# Table of density, volume per atom and band gap for crystals of space group P2/m that contain silicon

Calculations with PBEsol in VASP gave the density, volume per atom and band gap of 13 crystals of space group P2/m that contain silicon, which the table reports.

```
crystal     density (g/cm³)  volume per atom (Å³)  band gap (eV)
ZrSi3O8               4.653                 9.025           1.26
HfCd4SiO8             7.779                11.958           1.15
Ir2RuMoSi8            7.527                14.821           0.00
Co2NiRuSi8            5.286                13.150           0.00
Hf4Si3Ge             10.466                17.272           0.00
HfSiGe2O8             6.817                 9.740           1.85
ZrSiGe2O8             5.523                 9.836           1.57
LaAlAu3Si            11.415                19.029           0.00
NiIrRu2Si8            6.475                14.484           0.00
HfSi3O8               6.048                 8.940           1.76
HfTi2SiO8             5.834                10.207           1.64
TiSi3O8               4.247                 8.476           1.16
Si5Sn                 3.255                22.032           0.00
```

Along TiSi3O8 1.16 eV, ZrSi3O8 1.26 eV, HfSi3O8 1.76 eV, only one element changes, each time to the next heavier member of its group, and the band gap grows with every step. Ordering the crystals by volume per atom shows that the band gap is generally smaller where the volume per atom is larger. Compared with TiSi3O8, HfSiGe2O8 has a larger volume per atom (9.740 Å³ against 8.476 Å³) but a band gap that is larger (1.85 eV against 1.16 eV). This pair runs against the tendency.